Using PET-OMat-S as implemented in UPET 0.3.1, the density, elastic constant C12 and Young's modulus were calculated for 11 crystals that contain palladium. The results are shown below.

| crystal | structure | density (g/cm³) | C12 (GPa) | Young's modulus (GPa) |
|---|---|---|---|---|
| LiPdPt6 | P4/mmm | 17.8 | 174 | 204.00 |
| Ni4PdPt2 | R3m | 13.2 | 156 | 207.27 |
| ScPd3 | Cu3Au type | 9.4 | 123 | 137.99 |
| Pd3Sn | Cu3Au type | 11.0 | 119 | 149.50 |
| Mn2Ni3Pd3 | P4mm | 9.5 | 116 | 179.66 |
| Ni3Pd | P4/mmm | 9.8 | 112 | 202.08 |
| MnFe2Ni8Pd | P4mm | 8.9 | 105 | 221.64 |
| In3NiPd | P3m1 | 8.7 | 67 | 100.64 |
| LiMgPdSn | F-43m | 6.2 | 65 | 85.02 |
| In4AuPd | P4/mmm | 8.9 | 37 | 65.44 |
| BaPd2Bi2 | P4/mmm | 9.1 | 22 | 42.29 |

On the whole, a higher elastic constant C12 goes with a higher Young's modulus in this table. Check ScPd3 and MnFe2Ni8Pd for yourself. ScPd3 has the higher elastic constant C12 (123 GPa, against 105 GPa for MnFe2Ni8Pd), yet its Young's modulus (137.99 GPa) is lower than that of MnFe2Ni8Pd (221.64 GPa). The highest Young's modulus in the table is that of MnFe2Ni8Pd, at 221.64 GPa. At the other end stands BaPd2Bi2, with 42.29 GPa.